Defect formation energy and outward shift of the neighbours computed for a set of point defects in crystals that contain selenium

Each of the 15 point defects in crystals that contain selenium in the table was calculated with PET-OMat-S in UPET 0.3.1, and the table gives the resulting defect formation energy and outward shift of the neighbours.

| crystal | crystal structure | defect | defect formation energy (eV) | mean outward shift of neighbours (Å) |
|---|---|---|---|---|
| MgCdSe2 | R3m | Cd-on-Mg antisite, cell of 28 atoms | 1.2 | 0.07 |
| CdPbTeSe | R3m | Pb-on-Te antisite, cell of 28 atoms | 1.8 | 0.10 |
| Ga2TeSe | – | Ga vacancy (next to 1 Ga and 3 Te), sheet, cell of 35 atoms | 2.2 | 0.01 |
| Mn2SeS | R-3m | Se-on-Mn antisite, cell of 28 atoms | 1.5 | 0.37 |
| ZnBeSe2 | P3m1 | Be-on-Zn antisite, cell of 36 atoms | −0.3 | −0.16 |
| MgZnSe2 | Cm | Se vacancy (next to 4 Zn), +0.8% biaxial strain in the (10-10) plane, cell of 31 atoms | 3.3 | −0.09 |
| Pb4SeS3 | R-3m | Se vacancy, cell of 31 atoms | 2.3 | −0.07 |
| Lu4Se3S | Pm-3m | Lu vacancy (next to 2 S and 4 Se), cell of 31 atoms | −0.3 | −0.03 |
| Pb5Te2Se3 | R-3m | Pb-on-Te antisite, cell of 30 atoms | 2.2 | −0.02 |
| Cd2HgTe2Se | P3m1 | Hg-on-Se antisite, cell of 24 atoms | 2.5 | 0.24 |
| Hg2SeS | P3m1 | S-on-Se antisite, cell of 36 atoms | 0.1 | −0.09 |
| CsFeSe2 | Immm | Cs vacancy, cell of 31 atoms | 2.2 | −0.02 |
| Zn2TeSe | P-4m2 | Se vacancy, cell of 31 atoms | 3.2 | 0.02 |
| Cd2TeSe | P3m1 | Se vacancy, cell of 35 atoms | 2.5 | −0.04 |
| Cd8TeSe7 | Cm | Cd vacancy (site 3 of 8), cell of 31 atoms | 2.8 | −0.20 |

In outward shift of the neighbours, the table spans from the Cd vacancy in Cd8TeSe7, at −0.20 Å, up to the Se-on-Mn antisite in Mn2SeS, at 0.37 Å. Knowing the outward shift of the neighbours of a crystal in this set says little about its defect formation energy. Each defect is treated as neutral, and its energy is taken for atoms exchanged with the pure elements.